# Table of density and mean nearest-neighbour distance for crystals of space group P-4m2

The table lists the density and mean nearest-neighbour distance of 13 crystals of space group P-4m2, calculated with PBE in the unnamed plane-wave code. The mean atomic mass was not calculated but followed directly from the formula of each crystal.

| crystal | density (g/cm³) | mean atomic mass (u) | mean nearest-neighbour distance (Å) |
|---|---|---|---|
| GeSn2Pb | 6.133 | 129.31 | 2.79 |
| AlBAs2 | 4.215 | 46.91 | 2.23 |
| YTaO4 | 7.914 | 55.64 | 2.10 |
| Zn2TeS | 4.902 | 72.60 | 2.47 |
| HfSn3O8 | 7.768 | 55.22 | 2.05 |
| HgZnTe2 | 6.558 | 130.29 | 2.74 |
| Hg2TeSe | 7.491 | 151.94 | 2.77 |
| Zr2In3Au3 | 11.303 | 139.73 | 3.04 |
| Cs3RbPt2Cl12 | 3.719 | 72.21 | 2.65 |
| MgBe8CdCu2 | 4.485 | 27.99 | 2.32 |
| La2CdNiSb4 | 7.401 | 117.00 | 3.01 |
| Mn2Al2CoNiSi2 | 6.204 | 42.20 | 2.43 |
| ZrHfTi2O8 | 6.308 | 41.12 | 1.99 |

Among these crystals, the mean nearest-neighbour distance reached its maximum of 3.04 Å for Zr2In3Au3 and its minimum of 1.99 Å for ZrHfTi2O8. The mean atomic mass tended to be higher where the mean nearest-neighbour distance was larger, with some exceptions. The trend was broken by MgBe8CdCu2 and HfSn3O8: although the mean nearest-neighbour distance was larger for MgBe8CdCu2 (2.32 Å) than for HfSn3O8 (2.05 Å), the mean atomic mass of MgBe8CdCu2 was lower, at 27.99 u against 55.22 u.